Calculations with rev-vdW-DF2 in CP2K provide the density of states near the Fermi level, mean nearest-neighbour distance and Fermi velocity of the 7 crystals of space group R-3m that contain nitrogen shown in the table below.

| crystal | DOS within 0.2 eV of the Fermi level (states/eV per atom) | mean nearest-neighbour distance (Å) | mean Fermi velocity (×10⁵ m/s) |
|---|---|---|---|
| In2PN | 0.3 | 2.5212 | 6.63 |
| Ba2N | 0.6 | 2.7846 | 2.95 |
| Zr2PN | 0.3 | 2.4002 | 3.92 |
| Zr2CN | 0.3 | 2.3151 | 8.20 |
| Hf2CN | 0.2 | 2.2732 | 9.18 |
| Ca2N | 0.3 | 2.4314 | 4.62 |
| Ga2PN | 0.3 | 2.3174 | 8.44 |

- As a rule, though with some exceptions, the crystals with a larger mean nearest-neighbour distance are those with a lower Fermi velocity.
- One departure concerns In2PN and Zr2PN. With a mean nearest-neighbour distance of 2.5212 Å, In2PN exceeds Zr2PN (2.4002 Å), while its Fermi velocity, at 6.63 ×10⁵ m/s, is higher than that of Zr2PN, at 3.92 ×10⁵ m/s.
- The mean nearest-neighbour distance is largest for Ba2N, at 2.7846 Å, and smallest for Hf2CN, at 2.2732 Å.